### Surface energy, electron affinity and minimum direct gap across a set of films with (010) faces

The table below lists the surface energy, electron affinity and minimum direct gap of 10 films with (010) faces, all calculated with PBE in Quantum ESPRESSO.

```
crystal          crystal structure    film  surface energy (J/m²)  electron affinity (eV)  minimum direct gap (eV)
Ge2SiN4(010)                P2_1/m   4.6 Å                   2.23                   5.496                     0.54
Li2ZrO3(010)                  C2/c  13.6 Å                   2.23                   2.463                     3.01
HfTiO4(010)                     Pc  10.0 Å                   1.29                   4.198                     3.04
ScAl2InO6(010)              P2_1/c   5.1 Å                   0.81                   3.912                     2.21
Ga6As5P(010)                    Cm   6.1 Å                   0.62                   4.697                     0.77
Zn2CdSe2S(010)                  Cm   8.1 Å                   0.29                   4.052                     1.75
Sc2Se3(010)                   Pnma   7.6 Å                   0.26                   4.597                     1.55
Mg2CdHgTe4(010)                 Cm  11.7 Å                   0.23                   4.008                     1.45
Ti2SiTe6(010)                 C2/m   3.6 Å                   0.18                   4.700                     0.48
BaCSNCl(010)                P2_1/m   4.6 Å                   0.15                   2.209                     4.22
```

Compare the electron affinity with the minimum direct gap: where the first is larger, the second is usually smaller. HfTiO4(010) and ScAl2InO6(010) go against this. The electron affinity is larger for HfTiO4(010) (4.198 eV) than for ScAl2InO6(010) (3.912 eV), whereas the minimum direct gap of HfTiO4(010), 3.04 eV, is larger than that of ScAl2InO6(010), 2.21 eV. Averaged over the 3 crystals that contain oxygen, the minimum direct gap is 2.75 eV. For the remaining crystals the average is 1.54 eV. The minimum direct gap ranges from 0.48 eV for Ti2SiTe6(010) to 4.22 eV for BaCSNCl(010).